Using VASP at the PBE+U level, the formation energy and maximum atomic spin moment were computed for 13 crystals that contain gadolinium, and the table below reports them. No calculation is needed for the mean atomic mass, since it follows from the formula alone.

| crystal | structure | formation energy (eV/atom) | max. spin moment of an atom (μB) | mean atomic mass (u) |
|---|---|---|---|---|
| K3GdF6 | P2_1/c | −3.58 | 6.83 | 38.9 |
| Gd2GaSbO7 | Imma | −2.96 | 6.84 | 56.2 |
| GdInSe2O | P4/nmm | −2.06 | 6.85 | 89.2 |
| KGdGeS4 | P2_1 | −1.53 | 6.87 | 56.7 |
| Gd2Ni21C6 | Fm-3m | 0.07 | 6.90 | 55.8 |
| GdNi7Ag2Au2 | R-3m | −0.07 | 6.91 | 98.1 |
| Gd3Au3Sb4 | I-43d | −0.83 | 6.91 | 155.0 |
| GdAl8Ga2Fe2 | Cmcm | −0.33 | 6.92 | 48.0 |
| GdZn2Al2Ni | Cmcm | −0.36 | 6.92 | 66.8 |
| GdHg3Rh3Ge4 | P-6m2 | −0.14 | 6.93 | 123.5 |
| Gd2Si2Sn | P4/mbm | −0.64 | 6.96 | 97.9 |
| GdIn6Au4 | Fddd | −0.30 | 6.99 | 148.5 |
| Gd5In2Bi6 | P2/m | −0.56 | 7.00 | 174.6 |

Among all entries, Gd5In2Bi6 shows the largest maximum atomic spin moment and K3GdF6 the smallest maximum atomic spin moment, with values of 7.00 μB and 6.83 μB respectively. Comparing the columns shows that a larger maximum atomic spin moment mostly accompanies a higher mean atomic mass, even if the pattern has exceptions. One exception is GdInSe2O compared with GdAl8Ga2Fe2. Although the mean atomic mass of GdInSe2O is higher, at 89.2 u against 48.0 u, its maximum atomic spin moment of 6.85 μB is smaller than the 6.92 μB of GdAl8Ga2Fe2. The tendency is broken by Gd3Au3Sb4 and Gd2Si2Sn as well, since Gd3Au3Sb4 has the higher mean atomic mass (155.0 u against 97.9 u) while its maximum atomic spin moment, 6.91 μB, is smaller than the 6.96 μB of Gd2Si2Sn. A mean maximum atomic spin moment of 6.95 μB is found for the 3 crystals that contain indium, and one of 6.90 μB for the remaining crystals.